Below are 19 sheets that contain sulfur. For each, the ionisation energy and electron affinity were calculated. The calculations used rVV10 in the unnamed code.

```
crystal,form,ionisation energy (eV),electron affinity (eV)
SnS2,3 layers,6.8,5.523
ZrSnS4,single layer,6.7,6.472
GaS,single layer,6.3,4.279
GeSnBi4S8,single layer,6.1,5.415
Nb2Sn3S10,single layer,6.1,5.729
CrSBr,2 layers,5.9,5.462
AgBP2S6,2 layers,5.8,4.663
NbSnSeS3,single layer,5.8,5.635
Hf2TiSe4S2,single layer,5.7,5.465
InSbS,single layer,5.5,3.880
MnPS3,single layer,5.4,5.326
Sb4Se3S3,single layer,5.3,4.513
MoSeS,3 layers,5.3,4.310
PdS2,4 layers,5.1,4.853
As2Te2S,"turned 180°, Te over S",5.1,4.355
CoC2S2N2,single layer,4.9,4.883
SbS2,single layer,4.9,3.613
Ge2SeS,2 layers,4.9,3.664
SnS,2 layers,4.7,3.491
```

The electron affinity tends to follow the ionisation energy. It is mostly larger where the ionisation energy is higher. GaS and MnPS3 break the tendency. With 6.3 eV, the ionisation energy of GaS is higher than the 5.4 eV of MnPS3. Its electron affinity, 4.279 eV, is smaller than the 5.326 eV of MnPS3. The mean electron affinity is 4.002 eV for the 3 crystals that contain antimony. It is 4.970 eV for the remaining ones.